This table holds calculated band gaps for 9 crystals that contain arsenic. The method was G0W0@PBE, and the program was VASP. Before these calculations, all structures had been relaxed with PBE. Mean atomic masses come from the formulas, not from the calculations.

```
crystal               mean atomic mass (u)  band gap (eV)
Ga3InAs3P (Pmm2)                        72           0.84
Al3Ga3AsP5 (P1)                         43           2.07
Al3As2P (P3m1)                          44           2.06
Al3Sb2As (Imm2)                         67           1.69
Li3As (Fm-3m)                           24           1.83
AlGaAsP (I2_12_12_1)                    51           1.98
Al4As3P (I-42m)                         45           2.05
GaIn2AsP2 (P3m1)                        73           0.80
Al3SbAs2 (I-4m2)                        59           1.81
```

The band gap is largest for Al3Ga3AsP5 and smallest for GaIn2AsP2. Where the mean atomic mass is higher, the band gap is mostly smaller. An exception is Al3As2P. Its mean atomic mass, 44 u, is higher than that of Li3As, 24 u, but its band gap, 2.06 eV, is larger than the 1.83 eV of Li3As. Split by whether they contain aluminium, the crystals give mean band gaps of 1.94 eV for the 6 that do and 1.16 eV for the others.